Computed values for crystals that contain nitrogen: electronic permittivity and band gap

Calculated with r2SCAN in the unnamed code, the electronic permittivity and band gap of 6 crystals that contain nitrogen are set out below.

| crystal | electronic relative permittivity | band gap (eV) |
|---|---|---|
| AlN (wurtzite) | 4.20 | 4.879 |
| Al5B3N8 (Pm) | 4.51 | 4.534 |
| Ca2H3NO6 (P-62m) | 2.83 | 3.373 |
| Al5AsN4 (I-4) | 5.56 | 2.379 |
| ZrSi5N8 (R-3m) | 5.88 | 2.162 |
| Zr2TiZn3N6 (P31m) | 8.60 | 2.048 |

At 4.879 eV, the band gap of AlN is the largest in the table. The band gap of Zr2TiZn3N6, at 2.048 eV, is the smallest. Crystals with a higher electronic permittivity tend to have a smaller band gap.

One departure from the tendency involves AlN and Ca2H3NO6. Although AlN has the higher electronic permittivity of the two, at 4.20 against 2.83, its band gap of 4.879 eV is larger than the 3.373 eV of Ca2H3NO6. The 3 crystals that contain aluminium have a mean band gap of 3.931 eV, against 2.528 eV for the rest.